The table below lists the maximum atomic spin moment and gap between filled and empty levels of 8 point defects in crystals that contain indium, all calculated with PBE in SIESTA 5.4.2. Before these calculations, PBEsol relaxes the crystal structures.

```
crystal	crystal structure	defect	max. spin moment of an atom (μB)	gap between filled and empty levels (eV)
InGaZnO4	R3m	Hg-doped, cell of 28 atoms	0.231	0.000
Sc2GaInO6	R3	Sc vacancy (site 2 of 2), cell of 39 atoms	0.540	0.119
Sc3Zn2InO8	Cm	Zn vacancy (site 1 of 2), cell of 27 atoms	0.572	0.038
AlInO3	C2/m	In vacancy, cell of 29 atoms	0.639	0.019
TaInO4	P2/c	In vacancy, cell of 23 atoms	0.642	0.000
AlIn5N6	P3m1	In vacancy (site 1 of 5), cell of 35 atoms	0.652	0.000
AlGaInN3	Imm2	In vacancy, cell of 29 atoms	0.653	0.234
AlGa2In2P5	R3m	Ti-doped, cell of 30 atoms	0.735	0.000
```

The In vacancy in AlIn5N6 and the In vacancy in AlGaInN3 have nearly the same maximum atomic spin moment, 0.652 μB and 0.653 μB, but clearly different gaps between filled and empty levels, 0.000 eV and 0.234 eV. The maximum atomic spin moment and the gap between filled and empty levels show no clear relation in this table. Split the table in two: 4 crystals contain gallium and average a gap between filled and empty levels of 0.088 eV, and the remaining ones average 0.014 eV.